**Point defects in crystals that contain calcium and their substitution energy, distance to the site's neighbours and change in volume per atom**

The table below lists the substitution energy, distance to the site's neighbours and change in volume per atom of 15 point defects in crystals that contain calcium, calculated with PET-MAD-S 1.6 in UPET.

```
crystal     crystal structure                      defect  substitution energy (eV)  mean distance to neighbours (Å)  change in volume (%)
CaCuO2                 P4/mmm  Ga-doped, cell of 32 atoms                     -1.46                            1.891                   0.9
CaMgHf2P4              P4/mmm  In-doped, cell of 64 atoms                      1.36                            2.698                   0.4
CaAl9CoAu               P-6m2  Si-doped, cell of 24 atoms                      0.63                            2.743                  -0.9
CaMg7Si4                P-43m  Bi-doped, cell of 24 atoms                      1.75                            2.857                   2.7
CaAl2             cubic Laves  Ge-doped, cell of 24 atoms                     -0.27                            2.885                  -0.5
CaNi2             cubic Laves  Cd-doped, cell of 24 atoms                      0.01                            2.923                  -1.6
CaMgZn4As4               P2/m  Na-doped, cell of 40 atoms                      1.65                            2.976                  -0.5
CaPbS2                   R-3m  Se-doped, cell of 28 atoms                      0.23                            2.988                   0.8
Ca2Mg3In                 R-3m  Sn-doped, cell of 24 atoms                     -1.01                            3.113                  -1.3
CaHgBi           half-Heusler  Cd-doped, cell of 24 atoms                      0.12                            3.119                   0.3
Ca2LiTl               Heusler  Mg-doped, cell of 32 atoms                      1.35                            3.408                   1.5
Ca4Ag2PbBi               R-3m  Zn-doped, cell of 32 atoms                      0.22                            3.523                   0.0
CaMg2                P6_3/mmc  Hf-doped, cell of 36 atoms                      1.81                            3.560                  -3.0
CaHgGeSb2               P-6m2  Na-doped, cell of 30 atoms                      1.11                            3.613                   0.0
Ca4InBi                  P4mm  Na-doped, cell of 24 atoms                      0.71                            3.830                   0.3
```

Knowing the distance to the site's neighbours of a crystal here tells you little about its change in volume per atom. With 3.523 Å and 3.560 Å, Zn-doped Ca4Ag2PbBi and Hf-doped CaMg2 are close in distance to the site's neighbours, yet their change in volume per atom is quite different, 0.0 % and -3.0 %. Each defect is neutral, and any atom added or removed comes from or goes to the pure element.